Tabulated are calculated lattice parameter a and density (LDA, VASP 6.6.1) for 8 crystals with the cubic perovskite structure that contain oxygen. Unlike the other columns, the mean atomic mass is fixed by the formula alone.

```
crystal  a (Å)  density (g/cm³)  mean atomic mass (u)
KGeO3     3.78             4.92                  31.9
LiLaO3    3.69             6.40                  38.8
KSnO3     4.06             5.12                  41.2
RbTeO3    4.08             6.38                  52.2
KPbO3     4.20             6.58                  58.9
TiHgO3    3.83             8.76                  59.3
PbTiO3    3.89             8.57                  60.6
HfPbO3    4.07            10.65                  86.7
```

Density and mean atomic mass tend to increase together across the table. Compared with KSnO3, LiLaO3 has a higher density, 6.40 g/cm³ against 5.12 g/cm³, but a lower mean atomic mass, 38.8 u against 41.2 u. Although its atoms are heavier, KSnO3 is the less dense of the two. Its volume per atom is 13.34 Å³, against 10.06 Å³ for LiLaO3. Down the group, the density rises at each step: KGeO3 4.92 g/cm³, KSnO3 5.12 g/cm³, KPbO3 6.58 g/cm³. Among these crystals, HfPbO3 shows the highest density and KGeO3 the lowest, with 10.65 g/cm³ and 4.92 g/cm³. The mean density is 5.54 g/cm³ for the 3 crystals that contain potassium and 8.15 g/cm³ for all others.